Data set of density and minimum optical phonon frequency for crystals that contain cadmium

The table below contains 8 crystals that contain cadmium. For each of them it gives the density and minimum optical phonon frequency, which were calculated with PBEsol using VASP 6.6.1.

```
crystal               density (g/cm³)  min. optical phonon at Γ (cm⁻¹)
Na2Cd3S4 (P-43m)                 3.83                            54.98
Cd4Ni (Im-3m)                    7.91                            15.54
Mg2ZnCdSe4 (P4mm)                5.51                           −61.67
Zn2CdSe3 (P3m1)                  5.48                            35.39
Ga2CdSe4 (I-4)                   5.33                            63.57
Zn2CdSeS2 (P3m1)                 4.84                            42.45
MgCd2Se3 (Imm2)                  4.89                            40.40
LiCdP (half-Heusler)             4.52                           211.80
```

In most cases, a crystal whose density is higher has a minimum optical phonon frequency that is lower, although there are exceptions. Not every pair follows the trend. Ga2CdSe4, whose density is higher than that of Zn2CdSeS2 (5.33 g/cm³ versus 4.84 g/cm³), has a minimum optical phonon frequency of 63.57 cm⁻¹, which is higher than the 42.45 cm⁻¹ found for Zn2CdSeS2.

The table follows the common convention of listing imaginary phonon frequencies as negative numbers. Any structure with one of these is not stable in its present form.